### Minimum optical phonon frequency, Debye temperature and elastic constant C33 for crystals of two elements

The table lists the minimum optical phonon frequency, Debye temperature and elastic constant C33 of 8 crystals of two elements, calculated with PBEsol in the unnamed plane-wave code.

\begin{tabular}{lrrr}
\hline
crystal & min. optical phonon at Γ (cm⁻¹) & elastic Debye temperature (K) & C33 (GPa) \\
\hline
Th2Cu (I4/mcm) & 36 & 192.8 & 116 \\
ZnS (R3m) & 48 & 354.9 & 148 \\
Ta2Ni3 (P4/nmm) & 61 & 359.4 & 389 \\
Ag5Pt3 (R-3m) & 80 & 250.2 & 261 \\
TaW7 (P-4m2) & 101 & 348.0 & 588 \\
W5Mo3 (R32) & 107 & 375.8 & 422 \\
Ti3N (P6\_322) & 132 & 553.4 & 318 \\
V7Ru (I4/mmm) & 160 & 411.5 & 344 \\
\hline
\end{tabular}

- A higher minimum optical phonon frequency mostly goes with a higher Debye temperature in this table.
- Ag5Pt3 runs against this: its minimum optical phonon frequency is higher than that of ZnS (80 cm⁻¹ against 48 cm⁻¹), yet its Debye temperature is lower (250.2 K against 354.9 K).
- The highest Debye temperature belongs to Ti3N, at 553.4 K. The lowest Debye temperature belongs to Th2Cu, at 192.8 K.